## Crystals of space group Pmn2_1 and their calculated band gap and formation energy

Calculations with PBEsol in VASP supply the band gap and formation energy of the 10 crystals of space group Pmn2_1 shown below.

| crystal | band gap (eV) | formation energy (eV/atom) |
|---|---|---|
| Ti2Ni2SiGe | 0.0 | -0.83 |
| ZnNiB | 0.0 | 0.01 |
| Fe2SiGe | 0.0 | -0.29 |
| PdPtSn2 | 0.0 | -0.57 |
| Mn2GeB | 0.0 | -0.08 |
| Mg2TeSe | 1.9 | -1.01 |
| LaAlBi2O6 | 2.1 | -2.14 |
| ScGaO3 | 3.0 | -2.57 |
| LaSc2AlO6 | 3.7 | -3.31 |
| CaSO4 | 5.8 | -2.31 |

In general, a larger band gap is accompanied by a lower formation energy, though the relation is not strict. The tendency does not hold for CaSO4 and ScGaO3. With a band gap of 5.8 eV, CaSO4 lies above ScGaO3 at 3.0 eV, yet the formation energy of CaSO4 is higher, with -2.31 eV/atom against -2.57 eV/atom. The 4 crystals that contain oxygen have a mean band gap of 3.6 eV, while the remaining crystals have a mean of 0.3 eV.